Substitution energy and maximum gap near the Fermi level for indium-doped crystals

Here we look at 8 indium-doped crystals. For each one, the table gives the substitution energy and maximum gap near the Fermi level, calculated with PBEsol using CP2K.

| crystal | crystal structure | defect | substitution energy (eV) | max. gap near the Fermi level (eV) |
|---|---|---|---|---|
| Cs2TeCl6 | Fm-3m | In-doped, cell of 36 atoms | -0.638 | 2.6 |
| CdSe | zinc blende | In-doped, cell of 32 atoms | 0.566 | 0.3 |
| CdTe | I-4m2 | In-doped, +0.75% biaxial strain in the (001) plane, cell of 32 atoms | 0.747 | 0.4 |
| CdS | wurtzite | In-doped, cell of 36 atoms | 0.805 | 0.9 |
| ZnGa2O4 | spinel | In-doped, cell of 28 atoms | 1.446 | 1.7 |
| GeO2 | P4_2/mnm | In-doped, cell of 24 atoms | 2.655 | 1.3 |
| MgZrN2 | R-3m | In-doped, cell of 28 atoms | 2.808 | 1.2 |
| BaTi2PbO6 | I4mm | In-doped, cell of 30 atoms | 6.835 | 1.7 |

For this set of crystals, there is no clear link between the substitution energy and the maximum gap near the Fermi level. If you take only the 3 crystals that contain oxygen, their substitution energy averages 3.645 eV, compared with 0.858 eV for the rest. Of all the crystals in the table, In-doped BaTi2PbO6 has the highest substitution energy, 6.835 eV, and In-doped Cs2TeCl6 has the lowest, -0.638 eV.

All defects here are neutral, and their energies are for atoms exchanged with the pure elements.